Here we list 7 crystals with the rock-salt structure together with their volume per atom and band gap. The values are results of RPBE calculations that we run in VASP 6.6.1.

\begin{tabular}{lrr}
\hline
crystal & volume per atom (Å³) & band gap (eV) \\
\hline
NbC & 11.45 & 0.0 \\
NaH & 14.95 & 3.9 \\
NbCu & 17.21 & 0.0 \\
SrO & 18.25 & 3.4 \\
MgS & 18.31 & 3.0 \\
InP & 21.76 & 0.0 \\
PbS & 28.10 & 0.7 \\
\hline
\end{tabular}

The volume per atom ranges from 11.45 Å³ for NbC to 28.10 Å³ for PbS. The band gap does not follow the volume per atom in any clear way here.